## Crystals of space group P3m1 and their calculated shear modulus and volume per atom

We have now completed MACE-MPA-0 calculations in MACE 0.3.16 for 11 crystals of space group P3m1, and the table below gives the resulting shear modulus and volume per atom for each of them.

| crystal | shear modulus (GPa) | volume per atom (Å³) |
|---|---|---|
| Mg8TeSe3S4 | 16 | 26.0 |
| MgCdCuO3 | 19 | 13.5 |
| Co7Ag2Sn3 | 20 | 14.6 |
| AlGaIn2Sb4 | 21 | 32.8 |
| TiPdRuSi6 | 25 | 15.8 |
| SiGe11 | 43 | 23.1 |
| ScZr3GaIn | 46 | 21.4 |
| Al3NiCuRu | 58 | 12.9 |
| Ti2TaCo8W | 68 | 12.4 |
| Co2PtRh | 89 | 13.3 |
| Ti3Al2Mo3C4 | 120 | 12.3 |

As the volume per atom becomes larger, the shear modulus generally becomes lower, though a few crystals may depart from this pattern. The comparison between SiGe11 and MgCdCuO3 runs the other way. Although the volume per atom of SiGe11 is larger, at 23.1 Å³ against 13.5 Å³, its shear modulus is higher, at 43 GPa against 19 GPa.

Likewise, ScZr3GaIn does not follow the pattern when set beside Co7Ag2Sn3. Its volume per atom is larger (21.4 Å³ compared with 14.6 Å³), while its shear modulus is higher (46 GPa compared with 20 GPa). Among these crystals, Ti3Al2Mo3C4 has the highest shear modulus, at 120 GPa, while Mg8TeSe3S4 has the lowest, at 16 GPa.